### Band gap and electron affinity of films with (100) faces

We have now calculated the band gap and electron affinity for 13 films with (100) faces, using PBEsol in CP2K 2026.2, and the results are collected in the table. For the geometry, we relied on structures relaxed earlier with PBE.

```
crystal        crystal structure    film  band gap (eV)  electron affinity (eV)
SrBr2(100)                  Pnma  11.5 Å          4.194                    2.89
TeSe(100)                     C2  22.0 Å          0.586                    4.74
LaCuSeO(100)              P4/nmm   8.1 Å          1.419                    2.25
Sc2GeTe4(100)              I-4m2   5.9 Å          0.752                    4.37
NaBiSeS(100)              Pmn2_1   4.2 Å          1.310                    3.06
Na2PdAs2(100)               Cmcm   6.0 Å          0.213                    2.22
YNbO4(100)                  P2_1   5.2 Å          2.794                    4.13
Na3PSe4(100)             P-42_1c  11.1 Å          1.406                    4.00
MgNiF4(100)                 Cmmm  13.2 Å          0.612                    6.83
Cs2Se3(100)               Cmc2_1   8.1 Å          1.052                    3.29
NaTaO3(100)                 Cmcm  14.4 Å          3.741                    3.53
ZrHfO4(100)                 P2_1  15.3 Å          3.469                    3.86
TiBrCl(100)               P4/nmm   6.9 Å          0.513                    3.72
```

At the top end of the electron affinity column is MgNiF4(100) (6.83 eV), and at the bottom end is Na2PdAs2(100) (2.22 eV). The band gap and the electron affinity don't seem to be connected in any clear way here.